### Crystals that contain rubidium: elastic constant C12 and formation energy

The elastic constant C12 and formation energy of 12 crystals that contain rubidium are given below. Each value is a calculated result. The calculations used PBEsol in VASP.

```json
[
  {"crystal": "CsRbH2", "structure": "P4/mmm", "C12 (GPa)": -1.84, "formation energy (eV/atom)": -0.160},
  {"crystal": "Rb2Au6P2IBr", "structure": "P3m1", "C12 (GPa)": 16.02, "formation energy (eV/atom)": -0.276},
  {"crystal": "Rb4ZnP2", "structure": "R-3m", "C12 (GPa)": 10.64, "formation energy (eV/atom)": -0.353},
  {"crystal": "Rb3Sb", "structure": "P6_3/mmc", "C12 (GPa)": 10.41, "formation energy (eV/atom)": -0.369},
  {"crystal": "Rb2KAu3Sb2", "structure": "R-3m", "C12 (GPa)": 10.82, "formation energy (eV/atom)": -0.397},
  {"crystal": "RbClO4", "structure": "P4_2/nmc", "C12 (GPa)": 9.89, "formation energy (eV/atom)": -0.762},
  {"crystal": "RbKS", "structure": "P4/nmm", "C12 (GPa)": 5.01, "formation energy (eV/atom)": -1.023},
  {"crystal": "RbTiPBr2", "structure": "P-6m2", "C12 (GPa)": 49.69, "formation energy (eV/atom)": -1.074},
  {"crystal": "RbBr2F", "structure": "P4/mmm", "C12 (GPa)": 8.95, "formation energy (eV/atom)": -1.475},
  {"crystal": "RbBr", "structure": "rock salt", "C12 (GPa)": 4.15, "formation energy (eV/atom)": -1.858},
  {"crystal": "Rb3BrCl2", "structure": "P-3m1", "C12 (GPa)": 8.83, "formation energy (eV/atom)": -1.937},
  {"crystal": "RbSrCO3F", "structure": "P-6m2", "C12 (GPa)": 34.02, "formation energy (eV/atom)": -2.493}
]
```

The formation energy does not follow the elastic constant C12 in any clear way here. RbTiPBr2 has the highest elastic constant C12 in the table, at 49.69 GPa. CsRbH2 has the lowest, at -1.84 GPa.